This table contains calculated values of mean nearest-neighbour distance and work function for 14 films with (110) faces that contain hafnium. The calculations used PBEsol and were carried out in GPAW.

```
crystal            crystal structure                     film  mean nearest-neighbour distance (Å)  work function (eV)
HfTiRu2(110)                       –   9 Å, Ti at the surface                                 2.62                 4.6
Hf3Be2Ru5(110)                     –  11 Å, Be at the surface                                 2.51                 4.5
ZrHfRu2(110)                       –   9 Å, Zr at the surface                                 2.71                 4.3
Zr2Hf2ZnAg(110)                    –   9 Å, Ag at the surface                                 2.84                 4.1
HfTiSi4(110)                    F222                    6.3 Å                                 2.49                 4.1
HfCu(110)                  CsCl type                    4.5 Å                                 2.61                 4.0
Hf2Pd(110)                    I4/mmm                    9.2 Å                                 2.76                 4.0
Hf2Au(110)                         –   9 Å, Au at the surface                                 2.86                 4.0
Hf2Ta5Nb3C10(110)                  –  11 Å, Hf at the surface                                 2.18                 3.5
HfC(110)                 zinc blende                    5.3 Å                                 2.11                 3.5
Hf(110)                          fcc                   18.7 Å                                 3.06                 3.4
SrHf5(110)                      P2/m                    5.6 Å                                 2.90                 2.7
ZrHfNbN3(110)                   I4mm                    6.7 Å                                 2.16                 2.6
HfTiN2(110)                   P4/mmm                   10.9 Å                                 2.14                 2.5
```

In this set of crystals, work function shows no clear dependence on mean nearest-neighbour distance.